Calculated effective hole mass and effective electron mass of crystals that contain oxygen

GPAW 26.7.0 calculations with PW91 gave the effective hole mass and effective electron mass of the 8 crystals that contain oxygen in the table. The calculations use structures relaxed previously with PBE. Mean atomic masses come from the chemical formulas, not from the calculations.

| crystal | hole mass (mₑ) | electron mass (mₑ) | mean atomic mass (u) |
|---|---|---|---|
| AlGaO3 (C2/m) | 4.46 | 0.3 | 29 |
| Li2TaPO6 (R3) | 2.64 | 1.2 | 32 |
| Na2LiC3N3O3 (Cm) | 2.56 | 0.7 | 15 |
| Zn6TeSO4 (Cm) | 2.18 | 0.1 | 51 |
| Hf2SiSnO8 (Cmm2) | 2.05 | 0.4 | 53 |
| VGaO4 (Cmmm) | 1.96 | 0.7 | 31 |
| Li3SbAs2O6 (C2/m) | 1.44 | 0.4 | 32 |
| KLaHf2O6 (Amm2) | 1.40 | 0.8 | 63 |

Li2TaPO6 has the largest effective electron mass in the table (1.2 mₑ), and Zn6TeSO4 has the smallest effective electron mass (0.1 mₑ). No pattern connecting effective electron mass and effective hole mass emerges from this table.